Here we compare 19 crystals that contain barium. We calculate their formation energy, volume per atom and maximum zone-centre phonon frequency without LO shift with MACE-MPA-0, using MACE.

| crystal | structure | formation energy (eV/atom) | volume per atom (Å³) | max. phonon at Γ, no LO shift (cm⁻¹) |
|---|---|---|---|---|
| BaGe5 | P6/mmm | −0.16 | 23.3 | 166.8 |
| BaCu2O2 | I4/mmm | −1.05 | 14.4 | 353.9 |
| BaAu2PbO4 | C2/m | −1.17 | 20.1 | 478.4 |
| Ba3ZnP2O | P4/mmm | −1.28 | 31.1 | 437.6 |
| Ba2RuPbO6 | P4/mmm | −1.83 | 15.2 | 619.1 |
| BaPbO2 | P4/mmm | −1.84 | 20.1 | 255.5 |
| BaGeO3 | R-3m | −2.31 | 13.7 | 637.6 |
| Ba2NbBiO6 | P4/mmm | −2.47 | 16.4 | 671.7 |
| Ba3SrSn2O8 | Amm2 | −2.48 | 16.6 | 672.6 |
| Ba2TiPbO6 | Amm2 | −2.52 | 15.3 | 661.9 |
| BaTiPbO4 | I4mm | −2.59 | 15.3 | 509.6 |
| Ba3Nb2SnO9 | P4/mmm | −2.72 | 14.6 | 523.3 |
| BaCa3O4 | C2/m | −2.88 | 16.1 | 442.8 |
| Ba2Zr3SnO9 | P4/mmm | −3.06 | 15.2 | 746.5 |
| BaTiO3 | Amm2 | −3.23 | 13.5 | 543.5 |
| Ba2YTaO6 | C2/m | −3.32 | 15.6 | 770.0 |
| BaSr2Zr3O9 | P-3m1 | −3.36 | 15.0 | 780.3 |
| Ba2SrZr3O9 | Pmm2 | −3.37 | 15.2 | 765.5 |
| BaCaZrHfO6 | Pmmm | −3.38 | 14.6 | 779.0 |

We find the highest formation energy for BaGe5, at −0.16 eV/atom, and the lowest formation energy for BaCaZrHfO6, at −3.38 eV/atom. On the whole, the crystals with the higher maximum zone-centre phonon frequency without LO shift have the lower formation energy. Compare BaGeO3 and BaCa3O4. The maximum zone-centre phonon frequency without LO shift of BaGeO3 is higher, 637.6 cm⁻¹ against 442.8 cm⁻¹, but its formation energy is higher: −2.31 eV/atom against −2.88 eV/atom. The mean formation energy comes to −3.29 eV/atom for the 4 crystals that contain zirconium, against −2.12 eV/atom for the rest.